## Results for crystals of space group P-3m1: band gap and effective electron mass

The table below gives the band gap and effective electron mass of 13 crystals of space group P-3m1, as calculated with PBE in VASP.

| crystal | band gap (eV) | electron mass (mₑ) |
|---|---|---|
| YSc2BiO6 | 1.464 | 0.482 |
| SrHfAl2O6 | 2.759 | 1.389 |
| K2Si2Ge2O7 | 3.609 | 0.634 |
| InTl2AuCl6 | 2.066 | 0.638 |
| Ti2SnPb3O9 | 2.291 | 0.886 |
| Ba2NaLiPd2H6 | 1.280 | 0.456 |
| Rb2HfF6 | 7.109 | 0.543 |
| Cs2RbPb3I9 | 1.479 | 0.179 |
| Rb2ZrWCl6 | 0.406 | 0.090 |
| SrMg2CdH8 | 1.789 | 0.380 |
| Rb2ZrF6 | 6.863 | 3.403 |
| InTl2AgCl6 | 2.789 | 0.981 |
| SrMg2SnH8 | 1.157 | 0.377 |

The effective electron mass ranges from 0.090 mₑ for Rb2ZrWCl6 to 3.403 mₑ for Rb2ZrF6. Where the band gap is larger, the effective electron mass is mostly larger too. This does not hold for Rb2HfF6 and SrHfAl2O6. The band gap of Rb2HfF6 is larger (7.109 eV against 2.759 eV), but its effective electron mass is smaller, at 0.543 mₑ against 1.389 mₑ. It should be borne in mind that PBE usually gives band gaps smaller than those measured.